Computed maximum zone-centre phonon frequency without LO shift and mean nearest-neighbour distance across crystals of space group Fm-3m

In this experiment the maximum zone-centre phonon frequency without LO shift and mean nearest-neighbour distance of 8 crystals of space group Fm-3m were computed with PBEsol, and the unnamed code was used for all runs. The table collects the results.

| crystal | max. phonon at Γ, no LO shift (cm⁻¹) | mean nearest-neighbour distance (Å) |
|---|---|---|
| K2TaNbO6 | 899 | 2.16 |
| Ba2ZrTiO6 | 779 | 2.17 |
| Ba2ScRuO6 | 754 | 2.15 |
| Ba2CeRuO6 | 713 | 2.19 |
| Ba2ZrTiS6 | 451 | 2.60 |
| Rb2PtCl6 | 339 | 2.58 |
| Ba2ZrTiSe6 | 271 | 2.72 |
| Ta3Nb | 191 | 2.84 |

The maximum zone-centre phonon frequency without LO shift spans from 191 cm⁻¹ for Ta3Nb to 899 cm⁻¹ for K2TaNbO6. Crystals with a higher maximum zone-centre phonon frequency without LO shift tend to have a smaller mean nearest-neighbour distance.

The tendency does not hold for K2TaNbO6 compared with Ba2ScRuO6. With 899 cm⁻¹ its maximum zone-centre phonon frequency without LO shift is higher than the 754 cm⁻¹ of Ba2ScRuO6, while its mean nearest-neighbour distance of 2.16 Å is larger than 2.15 Å. If only the 4 crystals that contain oxygen are taken, the mean maximum zone-centre phonon frequency without LO shift is 786 cm⁻¹. For the crystals that remain it is 313 cm⁻¹. The maximum zone-centre phonon frequency without LO shift decreases step by step in the series Ba2ZrTiO6 779 cm⁻¹, Ba2ZrTiS6 451 cm⁻¹, Ba2ZrTiSe6 271 cm⁻¹, in which one element descends through its group.